**Computed mean nearest-neighbour distance, band gap and surface energy of films that contain oxygen**

The values in the table were obtained from LDA calculations in VASP 6.6.1 and cover the mean nearest-neighbour distance, band gap and surface energy of 8 films that contain oxygen.

<table>
<tr><th>crystal</th><th>crystal structure</th><th>film</th><th>mean nearest-neighbour distance (Å)</th><th>band gap (eV)</th><th>surface energy (J/m²)</th></tr>
<tr><td>VRuO4(010)</td><td>Cmmm</td><td>6.6 Å</td><td>1.822</td><td>0.0</td><td>0.924</td></tr>
<tr><td>Nb2O5(010)</td><td>Pmmn</td><td>19.3 Å</td><td>1.867</td><td>0.9</td><td>0.861</td></tr>
<tr><td>MgZnO2(010)</td><td>Cmmm</td><td>11.6 Å</td><td>1.898</td><td>0.0</td><td>3.486</td></tr>
<tr><td>MgZn2CdO4(11-20)</td><td>P3m1</td><td>4.9 Å</td><td>1.911</td><td>1.6</td><td>1.202</td></tr>
<tr><td>NaFeO2(11-20)</td><td>R-3m</td><td>5.7 Å</td><td>1.952</td><td>0.0</td><td>1.454</td></tr>
<tr><td>GaInO3(0001)</td><td>R-3</td><td>18.6 Å</td><td>1.970</td><td>1.8</td><td>1.396</td></tr>
<tr><td>Mg2ZnO3(100)</td><td>P2_1/m</td><td>15.3 Å</td><td>2.006</td><td>0.0</td><td>3.008</td></tr>
<tr><td>Sr2CuO4(001)</td><td>I4/mmm</td><td>6.0 Å</td><td>2.080</td><td>0.0</td><td>0.702</td></tr>
</table>

Comparing the band gap with the mean nearest-neighbour distance gave no clear pattern for the crystals in the table. Sr2CuO4(001) gave the largest mean nearest-neighbour distance of all the crystals listed (2.080 Å), and VRuO4(010) gave the smallest mean nearest-neighbour distance (1.822 Å).